Outward shift of the neighbours and maximum shift of a host atom in a set of tungsten vacancies

We list 10 tungsten vacancies in the table below. Each row shows the outward shift of the neighbours and maximum shift of a host atom of one crystal. These values were computed with PET-OMAD-S in UPET 0.3.1.

| crystal | crystal structure | defect | mean outward shift of neighbours (Å) | max. shift of a host atom (Å) |
|---|---|---|---|---|
| Ti3WSi4 | Pmm2 | W vacancy, cell of 31 atoms | −0.05 | 0.14 |
| W2C | Pbcn | W vacancy, cell of 23 atoms | −0.06 | 0.11 |
| WMoN2 | P3m1 | W vacancy, cell of 35 atoms | 0.05 | 0.31 |
| TaWSi4 | C2/m | W vacancy, cell of 35 atoms | −0.03 | 0.07 |
| W | bcc | W vacancy, cell of 31 atoms | −0.03 | 0.03 |
| RuWN2 | P3m1 | W vacancy (site 1 of 2), cell of 31 atoms | −0.01 | 0.29 |
| NbW2Si6 | C2/m | W vacancy, cell of 26 atoms | −0.05 | 0.08 |
| ZnCdW2O8 | P2 | W vacancy (4-fold site), cell of 23 atoms | −0.19 | 1.20 |
| W4Mo3 | I4/mmm | W vacancy (next to 8 Mo), cell of 34 atoms | −0.03 | 0.03 |
| WP | Pnma | W vacancy, cell of 31 atoms | −0.10 | 0.16 |

No clear link between the outward shift of the neighbours and the maximum shift of a host atom appears in this table. Among these crystals, the outward shift of the neighbours is largest for the W vacancy in WMoN2 (0.05 Å). It is smallest for the W vacancy in ZnCdW2O8 (−0.19 Å).